We calculated the mean nearest-neighbour distance and surface energy of 9 films that contain calcium with PET-MAD-S 1.6 as implemented in UPET 0.3.1, and the values are collected in the table.

```
crystal          crystal structure    film  mean nearest-neighbour distance (Å)  surface energy (J/m²)
CaAl2Si2(11-20)              P-3m1   4.1 Å                               2.5622                    1.0
CaMg2Bi2(11-20)              P-3m1   4.7 Å                               2.9155                    0.5
CaBi2(001)                    Cmcm  11.3 Å                               3.1758                    0.5
CaI2(001)                     Pnnm  11.4 Å                               3.0588                    0.3
CaSn(100)                     Cmcm   7.2 Å                               3.0343                    1.0
CaTiO3(001)                   Pnma  10.7 Å                               1.9494                    1.2
CaCdF4(100)                   Pmmn   7.8 Å                               2.2680                    0.7
SrCaMg4(10-10)              P6_3mc  16.5 Å                               3.3020                    0.6
Ca2P(10-11)                   R-3m  14.2 Å                               2.7977                    0.7
```

The largest mean nearest-neighbour distance in the set belonged to SrCaMg4(10-10), at 3.3020 Å, while CaTiO3(001) had the smallest mean nearest-neighbour distance, at 1.9494 Å. Crystals with a larger mean nearest-neighbour distance generally had a lower surface energy, although the trend was not strict. An exception was CaSn(100), whose mean nearest-neighbour distance of 3.0343 Å exceeded the 2.2680 Å of CaCdF4(100), while its surface energy of 1.0 J/m² was higher than the 0.7 J/m² of CaCdF4(100). SrCaMg4(10-10) and CaI2(001) also ran counter to the tendency, in that SrCaMg4(10-10) had a larger mean nearest-neighbour distance than CaI2(001) (3.3020 Å and 3.0588 Å, respectively) but a surface energy that was higher (0.6 J/m² compared with 0.3 J/m²). A similar mean nearest-neighbour distance did not imply a similar surface energy: CaI2(001) (3.0588 Å) and CaSn(100) (3.0343 Å) had values of surface energy of 0.3 J/m² and 1.0 J/m², respectively.